This table holds calculated values of the band gaps for 7 crystals that contain bismuth. The calculations were done in FLEUR MaX-R8.1 at the PW91 level. Before these calculations, the structures were relaxed with a different method, PBE. The mean atomic mass is simply worked out from the formula, so it is not a result of the calculations.

```
crystal	band gap (eV)	mean atomic mass (u)
GdBi2BrO4 (P4/mmm)	1.072	90
TiBiO3 (cubic perovskite)	0.000	61
Sc2TaBiN4 (P-6m2)	0.000	67
InBi (wurtzite)	0.000	162
LaLu2BiO6 (Pm)	3.122	79
Na2Bi2SeS3 (Imm2)	0.811	80
Al3BiO6 (R3)	2.740	39
```

The mean atomic mass of LaLu2BiO6 (79 u) is close to that of Na2Bi2SeS3 (80 u). Their band gap, however, is quite different, 3.122 eV for LaLu2BiO6 and 0.811 eV for Na2Bi2SeS3. Knowing the mean atomic mass of a crystal here tells us little about its band gap. Averaged over the 4 crystals that contain oxygen, the band gap is 1.734 eV, compared with 0.270 eV for the remaining crystals.